The table below lists the minimum direct gap, mean nearest-neighbour distance and effective hole mass of 11 crystals that contain germanium, calculated with PBEsol in VASP.

| crystal | structure | minimum direct gap (eV) | mean nearest-neighbour distance (Å) | hole mass (mₑ) |
|---|---|---|---|---|
| Hf4NiPt3Ge4 | R3m | 1.31 | 2.58 | 0.43 |
| Ti4NiPt3Ge4 | R3m | 1.21 | 2.50 | 0.80 |
| HfGeSn2P4 | Cm | 0.67 | 2.40 | 0.59 |
| VTlGeC | R3m | 0.71 | 2.08 | 1.21 |
| ZrTiGe2O6 | I4mm | 2.55 | 1.95 | 0.64 |
| SiGe3C4 | P-43m | 1.65 | 1.93 | 0.46 |
| SiGeSnN4 | Cm | 1.11 | 1.90 | 0.65 |
| Si3Ge2SnN8 | C2/m | 1.23 | 1.86 | 0.65 |
| Mg2GeO4 | P-3m1 | 3.43 | 1.85 | 5.71 |
| ScGaSiGeO7 | P1 | 3.85 | 1.75 | 2.89 |
| Si2GeSnO8 | P-4m2 | 3.38 | 1.65 | 2.73 |

- In most cases, the crystal with the larger effective hole mass has the smaller mean nearest-neighbour distance.
- Compare Ti4NiPt3Ge4 and SiGe3C4: Ti4NiPt3Ge4 has a larger effective hole mass, 0.80 mₑ against 0.46 mₑ, and still its mean nearest-neighbour distance of 2.50 Å is larger than the 1.93 Å of SiGe3C4.
- Of all entries, Hf4NiPt3Ge4 has the largest mean nearest-neighbour distance (2.58 Å), while Si2GeSnO8 has the smallest (1.65 Å).